# Crystals of space group R3m that contain selenium compared by band gaps

Calculations with LDA (VWN) in FLEUR provided the band gaps of 9 crystals of space group R3m that contain selenium, which are summarized in the table below. Before these calculations, all structures were relaxed with rev-vdW-DF2. The mean atomic mass listed in the table is not a calculated result. It follows directly from the chemical formula.

```
crystal      band gap (eV)  mean atomic mass (u)
SnPbSe3                0.0                   113
SiPbSe3                0.0                    94
InSbTe2Se              0.0                   114
GePbSe3                0.0                   103
GeSb2Te3Se             0.2                   111
GeBi2Te2Se2            0.3                   129
GeSe                   0.4                    76
MoSe2                  0.8                    85
WSe2                   1.0                   114
```

The mean band gap is 0.5 eV for the crystals outside the group of 3 that contain lead, and 0.0 eV within that group. No clear connection between the band gap and the mean atomic mass can be seen in these data.